Each row gives one of 9 crystals of space group Imm2, with the net spin moment per atom outside the frozen 4f shells, formation energy and volume per atom calculated with PBE in VASP.

| crystal | net moment per atom, without frozen 4f (μB) | formation energy (eV/atom) | volume per atom (Å³) |
|---|---|---|---|
| TbFe11W | 1.594 | -0.02 | 13.0 |
| TbFe11Re | 1.648 | -0.02 | 12.9 |
| SmV2Fe5Co5 | 1.048 | -0.07 | 12.7 |
| SmTiFe5Co6 | 1.369 | -0.11 | 12.9 |
| SmMn5Ga7 | 0.715 | -0.22 | 15.2 |
| SmAl7NiCu4 | 0.000 | -0.38 | 15.0 |
| TbAl7Fe5 | 0.648 | -0.39 | 14.5 |
| TmAl7Fe5 | 0.639 | -0.40 | 14.3 |
| ErAl7Fe5 | 0.642 | -0.40 | 14.3 |

Averaged over the 4 crystals that contain aluminium, the formation energy is -0.39 eV/atom, against -0.09 eV/atom for the rest. A larger net spin moment per atom outside the frozen 4f shells mostly goes with a higher formation energy. ErAl7Fe5 runs against this: its net spin moment per atom outside the frozen 4f shells is larger than that of SmAl7NiCu4 (0.642 μB against 0.000 μB), yet its formation energy is lower (-0.40 eV/atom against -0.38 eV/atom).